Calculations with PBEsol in VASP gave the maximum gap near the Fermi level and outward shift of the neighbours of the 21 oxygen vacancies in this table.

| crystal | crystal structure | defect | max. gap near the Fermi level (eV) | mean outward shift of neighbours (Å) |
|---|---|---|---|---|
| ZnGaTlO4 | R3m | O vacancy (next to 1 Zn), cell of 27 atoms | 1.22 | 0.179 |
| MgMoH2O5 | P-1 | O vacancy (site 2 of 5), cell of 35 atoms | 2.84 | 0.177 |
| Ba3NbAlO7 | I4mm | O vacancy (site 5 of 5), cell of 23 atoms | 0.77 | 0.160 |
| ZnSiO3 | R32 | O vacancy (2-fold site), cell of 39 atoms | 2.17 | 0.130 |
| TaSbO5 | Amm2 | O vacancy (next to 2 Sb), cell of 27 atoms | 1.30 | 0.079 |
| Al4Bi2O9 | Pbam | O vacancy (site 1 of 4), cell of 29 atoms | 1.28 | 0.070 |
| HfTiO4 | P2_12_12 | O vacancy (next to 2 Hf and 1 Ti), cell of 23 atoms | 2.45 | 0.055 |
| MgZnSn2O6 | R3 | O vacancy (site 1 of 2), cell of 39 atoms | 1.51 | 0.026 |
| LaYNb2O8 | C2 | O vacancy (site 1 of 4), cell of 23 atoms | 2.55 | 0.025 |
| Ba3Zr2HfO9 | Cmmm | O vacancy (site 1 of 4), cell of 29 atoms | 2.54 | 0.022 |
| CsInO2 | P6_3/mmc | O vacancy, cell of 31 atoms | 1.14 | -0.004 |
| SiGeO4 | P2_1/c | O vacancy (next to 2 Ge and 1 Si), cell of 35 atoms | 2.77 | -0.017 |
| Y2Si2O7 | C2/m | O vacancy (site 1 of 3), cell of 32 atoms | 3.07 | -0.044 |
| YInO3 | R32 | O vacancy (site 2 of 2), cell of 29 atoms | 1.23 | -0.045 |
| AlGaO3 | Cm | O vacancy (site 6 of 6), cell of 29 atoms | 2.75 | -0.058 |
| ScZnInO4 | R3m | O vacancy (next to 1 Sc and 3 Zn), cell of 27 atoms | 1.00 | -0.064 |
| SnSiO4 | Cmmm | O vacancy (next to 1 Si and 2 Sn), +1.5% biaxial strain in the (001) plane, cell of 23 atoms | 2.15 | -0.096 |
| Hf2SiSnO8 | Imm2 | O vacancy (site 4 of 4), cell of 23 atoms | 2.07 | -0.102 |
| ZnSb2O4 | P4_2/mbc | O vacancy (next to 2 Sb and 1 Zn), cell of 27 atoms | 1.13 | -0.115 |
| ScInSiGeO7 | P1 | O vacancy (site 5 of 7), cell of 32 atoms | 3.02 | -0.367 |
| Hf2SiGeO8 | I-4m2 | O vacancy (next to 1 Ge), cell of 35 atoms | 3.62 | -0.381 |

The maximum gap near the Fermi level gives no clear guide to the outward shift of the neighbours here. A near-equal maximum gap near the Fermi level (2.17 eV against 2.15 eV) does not give the O vacancy in ZnSiO3 and the O vacancy in SnSiO4 a similar outward shift of the neighbours. It is 0.130 Å for the O vacancy in ZnSiO3 and -0.096 Å for the O vacancy in SnSiO4.